I ran PBE calculations in the unnamed code for 17 point defects in crystals that contain indium, and the table gives the maximum atomic spin moment and change in volume per atom that came out of them.

```
crystal      crystal structure                      defect  max. spin moment of an atom (μB)  change in volume (%)
ScGaIn2O6                   R3  Pb-doped, cell of 40 atoms                              0.12                 3.481
Y3In2N5                   R-3m  Pb-doped, cell of 30 atoms                              0.14                 1.875
Cs6InAs3                P2_1/m  Hg-doped, cell of 40 atoms                              0.15                -0.024
ScInO3                     R3c  Pb-doped, cell of 40 atoms                              0.15                 1.354
In2SiGeO7                   Cm  Hg-doped, cell of 44 atoms                              0.15                 1.125
AlGaIn2N4                   Pm   C-doped, cell of 32 atoms                              0.21                 0.622
ScAlInN3                    Cc  Zn-doped, cell of 36 atoms                              0.25                 0.871
Al2Ga3InN6                  Cm   C-doped, cell of 36 atoms                              0.26                 0.910
Al2InN3                 Cmc2_1   C-doped, cell of 36 atoms                              0.32                 0.974
InAlN2                      Cm   C-doped, cell of 36 atoms                              0.35                 0.978
YSc2Al2InN6                 P1                     5.56% C                              0.35                 0.498
Al3In2CuO8                  Cm  Hg-doped, cell of 28 atoms                              0.37                 0.532
GaInAg2O4                P-6m2                     12.5% N                              0.51                 0.342
GaInO3                     R-3   N-doped, cell of 40 atoms                              0.56                 0.531
GaIn3O6                     R3   N-doped, cell of 40 atoms                              0.58                 0.522
In                         hcp   V-doped, cell of 36 atoms                              2.97                -1.937
MnIn2FeO6                P-6m2                    12.5% Sn                              3.59                 0.137
```

Crystals with a larger change in volume per atom mostly have a smaller maximum atomic spin moment. The tendency does not hold for C-doped InAlN2 and Hg-doped Cs6InAs3. The change in volume per atom of C-doped InAlN2 is 0.978 % and that of Hg-doped Cs6InAs3 is -0.024 %, but the maximum atomic spin moment of C-doped InAlN2, 0.35 μB, is larger than the 0.15 μB of Hg-doped Cs6InAs3. I find the largest maximum atomic spin moment for MnIn2FeO6 with 12.5% Sn, 3.59 μB, and the smallest for Pb-doped ScGaIn2O6, 0.12 μB.